For 18 crystals of two elements, we calculated the mean nearest-neighbour distance and basal-plane lattice thermal conductivity at 300 K. The calculations used rev-vdW-DF2 and were carried out in VASP. The mean atomic mass needs no simulation. Each formula determines it.

| crystal | structure | mean nearest-neighbour distance (Å) | mean atomic mass (u) | basal-plane lattice thermal conductivity at 300 K (W/(m K)) |
|---|---|---|---|---|
| ZnTe | R-3m | 2.67 | 96 | 5.1 |
| MgTe | R-3m | 2.80 | 76 | 7.4 |
| InSe | R3m | 2.67 | 97 | 9.3 |
| InS | R-3m | 2.54 | 73 | 12.6 |
| SnS2 | CdI2 type | 2.59 | 61 | 12.8 |
| HfS2 | CdI2 type | 2.54 | 81 | 17.0 |
| GaSe | P-6m2 | 2.47 | 74 | 17.7 |
| MoTe2 | P6_3/mmc | 2.73 | 117 | 22.5 |
| BeTe | R-3m | 2.46 | 68 | 24.7 |
| GaS | R-3m | 2.35 | 51 | 27.8 |
| AlS | R-3m | 2.33 | 30 | 37.7 |
| BeS | P-3m1 | 2.09 | 21 | 89.2 |
| WS2 | P6_3/mmc | 2.42 | 83 | 186.2 |
| BS | R-3m | 1.83 | 21 | 199.2 |
| PdO2 | CdI2 type | 2.03 | 46 | 277.5 |
| NiO2 | CdI2 type | 1.88 | 30 | 292.2 |
| BN | P6_3/mmc | 1.45 | 12 | 336.6 |
| BN | wurtzite | 1.56 | 12 | 678.8 |

At the top of the basal-plane lattice thermal conductivity at 300 K scale sits BN (wurtzite), with 678.8 W/(m K). At the bottom sits ZnTe, with 5.1 W/(m K). The mean nearest-neighbour distance and the basal-plane lattice thermal conductivity at 300 K mostly pull in opposite directions. A larger mean nearest-neighbour distance usually comes with a lower basal-plane lattice thermal conductivity at 300 K. Compare MoTe2 with InS. The mean nearest-neighbour distance is 2.73 Å for MoTe2 and 2.54 Å for InS. The basal-plane lattice thermal conductivity at 300 K is 22.5 W/(m K) for MoTe2 and 12.6 W/(m K) for InS. So MoTe2 has the larger mean nearest-neighbour distance but the higher basal-plane lattice thermal conductivity at 300 K.